**A table of band gaps for crystals of space group Pmm2**

The table lists the calculated band gaps of 8 crystals of space group Pmm2, obtained at the LDA level with ABINIT. The atomic positions and cells came from an earlier relaxation with rev-vdW-DF2. The average atomic mass came from the formula alone, not from the calculations.

```
crystal	mean atomic mass (u)	band gap (eV)
GaB3PN3	21.9	1.503
TiSiTe2	82.8	0.000
Pb4Se3S	137.2	0.228
TaSiC2	58.3	0.000
TiSiS2	35.0	0.000
Al2B2PN3	18.6	1.477
SiPbC2	64.8	0.000
AlB3N4	14.4	2.561
```

For the 3 crystals that contain boron, the average band gap was 1.847 eV. The remaining crystals averaged 0.046 eV. Crystals with a higher mean atomic mass mostly had a smaller band gap. The tendency did not hold for Pb4Se3S and TaSiC2. Although Pb4Se3S had the higher mean atomic mass, 137.2 u against 58.3 u, its band gap was larger (0.228 eV against 0.000 eV).